For 15 crystals that contain zirconium I have put together the Debye temperature, density, Poisson's ratio and bulk modulus below. None of these numbers are measured. They come from SevenNet-0 calculations run in SevenNet 0.13.0.

```json
[
  {"crystal": "ZrVN2", "structure": "P-6m2", "elastic Debye temperature (K)": 562, "density (g/cm³)": 6.749, "Poisson's ratio": 0.349, "bulk modulus (GPa)": 271},
  {"crystal": "ZrHfVO6", "structure": "P3m1", "elastic Debye temperature (K)": 507, "density (g/cm³)": 7.327, "Poisson's ratio": 0.335, "bulk modulus (GPa)": 218},
  {"crystal": "ZrCo6Si3Ge3", "structure": "P-6m2", "elastic Debye temperature (K)": 411, "density (g/cm³)": 7.459, "Poisson's ratio": 0.363, "bulk modulus (GPa)": 204},
  {"crystal": "ZrHf2CN", "structure": "R3m", "elastic Debye temperature (K)": 313, "density (g/cm³)": 10.516, "Poisson's ratio": 0.359, "bulk modulus (GPa)": 179},
  {"crystal": "ZrGeO4", "structure": "I-4m2", "elastic Debye temperature (K)": 450, "density (g/cm³)": 4.844, "Poisson's ratio": 0.365, "bulk modulus (GPa)": 163},
  {"crystal": "ZrVSi4", "structure": "P2/c", "elastic Debye temperature (K)": 409, "density (g/cm³)": 4.776, "Poisson's ratio": 0.371, "bulk modulus (GPa)": 152},
  {"crystal": "Mg2ZrTiO6", "structure": "R3", "elastic Debye temperature (K)": 585, "density (g/cm³)": 4.207, "Poisson's ratio": 0.308, "bulk modulus (GPa)": 148},
  {"crystal": "Zr2N2O", "structure": "I4/mmm", "elastic Debye temperature (K)": 331, "density (g/cm³)": 4.114, "Poisson's ratio": 0.403, "bulk modulus (GPa)": 132},
  {"crystal": "Ba4ZrTi2SnO12", "structure": "Pmm2", "elastic Debye temperature (K)": 468, "density (g/cm³)": 6.047, "Poisson's ratio": 0.250, "bulk modulus (GPa)": 120},
  {"crystal": "Zr2InC", "structure": "P6_3/mmc", "elastic Debye temperature (K)": 308, "density (g/cm³)": 6.910, "Poisson's ratio": 0.346, "bulk modulus (GPa)": 120},
  {"crystal": "Zr3HfS8", "structure": "I-42m", "elastic Debye temperature (K)": 244, "density (g/cm³)": 4.737, "Poisson's ratio": 0.424, "bulk modulus (GPa)": 115},
  {"crystal": "ZrZn2", "structure": "cubic Laves", "elastic Debye temperature (K)": 260, "density (g/cm³)": 7.234, "Poisson's ratio": 0.383, "bulk modulus (GPa)": 112},
  {"crystal": "ZrHfSnS6", "structure": "P3m1", "elastic Debye temperature (K)": 252, "density (g/cm³)": 5.080, "Poisson's ratio": 0.387, "bulk modulus (GPa)": 89},
  {"crystal": "Zr6TiTe2", "structure": "P-62m", "elastic Debye temperature (K)": 229, "density (g/cm³)": 7.005, "Poisson's ratio": 0.364, "bulk modulus (GPa)": 86},
  {"crystal": "Ba8ZrHfO12", "structure": "R-3", "elastic Debye temperature (K)": 302, "density (g/cm³)": 6.169, "Poisson's ratio": 0.292, "bulk modulus (GPa)": 76}
]
```

Of the crystals in the table, ZrVN2 has the highest bulk modulus (271 GPa) and Ba8ZrHfO12 the lowest bulk modulus (76 GPa). There is a tendency for a higher bulk modulus to go with a higher Debye temperature. It is a tendency, not a strict rule. Compare ZrHf2CN with Ba4ZrTi2SnO12: the bulk modulus is 179 GPa for ZrHf2CN and 120 GPa for Ba4ZrTi2SnO12, so ZrHf2CN has the higher bulk modulus. Even so, its Debye temperature of 313 K is lower than the 468 K of Ba4ZrTi2SnO12. If you separate out the 3 crystals that contain vanadium, their mean bulk modulus is 214 GPa, compared with 129 GPa for the rest.